### Crystals of space group P-3m1: elastic constant C33, elastic constant C12, density and transverse speed of sound

We start with a table of 12 crystals of space group P-3m1. Its columns show the elastic constant C33, elastic constant C12, density and transverse speed of sound, each calculated with UPET at the PET-MAD-S 1.6 level.

```json
[
  {"crystal": "Hf2TiC3", "C33 (GPa)": 433.5, "C12 (GPa)": 107.29, "density (g/cm³)": 10.380, "transverse speed of sound (km/s)": 4.1},
  {"crystal": "Al5Cu", "C33 (GPa)": 153.7, "C12 (GPa)": 71.64, "density (g/cm³)": 3.620, "transverse speed of sound (km/s)": 2.7},
  {"crystal": "Ge2SnTe2Se", "C33 (GPa)": 69.7, "C12 (GPa)": 21.39, "density (g/cm³)": 6.136, "transverse speed of sound (km/s)": 2.2},
  {"crystal": "NbAl5", "C33 (GPa)": 173.1, "C12 (GPa)": 89.07, "density (g/cm³)": 3.838, "transverse speed of sound (km/s)": 2.3},
  {"crystal": "CaPb2P2", "C33 (GPa)": 40.5, "C12 (GPa)": 25.93, "density (g/cm³)": 6.162, "transverse speed of sound (km/s)": 1.5},
  {"crystal": "KTlBr2", "C33 (GPa)": 29.6, "C12 (GPa)": 12.61, "density (g/cm³)": 4.528, "transverse speed of sound (km/s)": 1.3},
  {"crystal": "Nb2Mo", "C33 (GPa)": 181.6, "C12 (GPa)": 109.21, "density (g/cm³)": 9.013, "transverse speed of sound (km/s)": 2.1},
  {"crystal": "NaLiTa2O4", "C33 (GPa)": 253.2, "C12 (GPa)": 85.42, "density (g/cm³)": 9.305, "transverse speed of sound (km/s)": 3.4},
  {"crystal": "LiLaCu2P2", "C33 (GPa)": 144.5, "C12 (GPa)": 46.11, "density (g/cm³)": 5.739, "transverse speed of sound (km/s)": 2.8},
  {"crystal": "CsTlCl2", "C33 (GPa)": 30.9, "C12 (GPa)": 13.88, "density (g/cm³)": 4.507, "transverse speed of sound (km/s)": 1.2},
  {"crystal": "Li2LaYCu4P4", "C33 (GPa)": 141.6, "C12 (GPa)": 51.13, "density (g/cm³)": 5.510, "transverse speed of sound (km/s)": 3.0},
  {"crystal": "InAg2Au", "C33 (GPa)": 137.2, "C12 (GPa)": 67.49, "density (g/cm³)": 11.652, "transverse speed of sound (km/s)": 1.4}
]
```

- The highest elastic constant C33 in this table is that of Hf2TiC3, 433.5 GPa, while the lowest is that of KTlBr2, 29.6 GPa.
- In most cases, a crystal whose elastic constant C12 is higher also has a higher elastic constant C33.
- Compare InAg2Au with LiLaCu2P2. Although InAg2Au has the higher elastic constant C12 of the two (67.49 GPa and 46.11 GPa), its elastic constant C33 of 137.2 GPa is lower than the 144.5 GPa of LiLaCu2P2.
- Two crystals can share nearly the same elastic constant C12 and still differ in elastic constant C33: Hf2TiC3 has 107.29 GPa and 433.5 GPa, while Nb2Mo has 109.21 GPa and 181.6 GPa.